For 11 antimony-doped crystals, the table lists the distance to the site's neighbours, change in volume per atom, maximum atomic spin moment and gap between filled and empty levels as computed with PBE. I ran all calculations in VASP.

| crystal | crystal structure | defect | mean distance to neighbours (Å) | change in volume (%) | max. spin moment of an atom (μB) | gap between filled and empty levels (eV) |
|---|---|---|---|---|---|---|
| HfSnSe2S2 | C2 | Sb-doped, cell of 30 atoms | 2.570 | 0.98 | 0.1 | 0.0 |
| MgAlGaO4 | Imma | Sb-doped, cell of 28 atoms | 2.210 | 5.18 | 0.3 | 0.0 |
| Mg2SeS | P-4m2 | Sb-doped, cell of 32 atoms | 2.772 | 1.86 | 0.3 | 0.0 |
| HfGeSn2N4 | Cm | Sb-doped, cell of 32 atoms | 2.130 | 2.88 | 0.1 | 0.0 |
| ZnSiO3 | R32 | Sb-doped, cell of 40 atoms | 2.120 | 4.12 | 0.2 | 0.0 |
| Si3N4 | P31c | Sb-doped, cell of 28 atoms | 2.045 | 5.00 | 0.2 | 0.1 |
| ZrO2 | P4_2/nmc | Sb-doped, cell of 24 atoms | 2.103 | 1.25 | 0.2 | 0.2 |
| MgZnSeS | Pmm2 | Sb-doped, cell of 32 atoms | 2.807 | 2.29 | 0.2 | 0.3 |
| TiSi2O6 | C222 | Sb-doped, cell of 36 atoms | 2.001 | 1.34 | 0.2 | 0.4 |
| Sc2Si2O7 | C2/m | Sb-doped, cell of 33 atoms | 1.979 | 3.02 | 0.2 | 0.6 |
| SiO2 | R32 | Sb-doped, cell of 27 atoms | 1.993 | 5.09 | 0.2 | 0.7 |

Crystals with a larger distance to the site's neighbours tend to have a smaller gap between filled and empty levels. An exception is found for Sb-doped MgZnSeS and Sb-doped ZnSiO3: the distance to the site's neighbours of Sb-doped MgZnSeS is larger (2.807 Å against 2.120 Å), yet its gap between filled and empty levels is larger (0.3 eV against 0.0 eV). For Sb-doped TiSi2O6 and Sb-doped SiO2, the gaps between filled and empty levels (0.4 eV and 0.7 eV) differ clearly, although the distances to the site's neighbours (2.001 Å and 1.993 Å) are nearly the same. I find a mean gap between filled and empty levels of 0.4 eV for the 5 crystals that contain silicon, and of 0.1 eV for all others.